Computed values of mean nearest-neighbour distance and density for crystals that contain oxygen

The table below lists the mean nearest-neighbour distance and density of 11 crystals that contain oxygen, all of which were calculated with PET-OMAD-S+D3(BJ) in UPET.

```
crystal	mean nearest-neighbour distance (Å)	density (g/cm³)
ScInO3 (R3c)	2.060	5.77
TaNb2VO10 (Cm)	1.849	5.33
Sr2TiSnO6 (Fm-3m)	2.110	5.90
BaSrTi2O6 (Fm-3m)	2.115	5.80
TiWO5 (I4mm)	1.844	4.30
OsO4 (C2/c)	1.705	5.48
TiSiO4 (Imm2)	1.665	1.88
W3MoO8 (P-6m2)	2.026	9.48
ZrHf2TiO8 (C2/m)	2.000	7.35
Si2SnO6 (C222)	1.651	3.12
Ba2PbO4 (I4/mmm)	2.249	7.52
```

There is a tendency in the table for a larger mean nearest-neighbour distance to go together with a higher density, even if not every crystal fits it. Not all crystals fit this pattern, as the case of BaSrTi2O6 and W3MoO8 shows: the mean nearest-neighbour distance of BaSrTi2O6 is larger (2.115 Å against 2.026 Å), while its density is lower (5.80 g/cm³ against 9.48 g/cm³). At 2.249 Å, the mean nearest-neighbour distance of Ba2PbO4 is the largest in the table, whereas Si2SnO6 has the smallest mean nearest-neighbour distance, with 1.651 Å.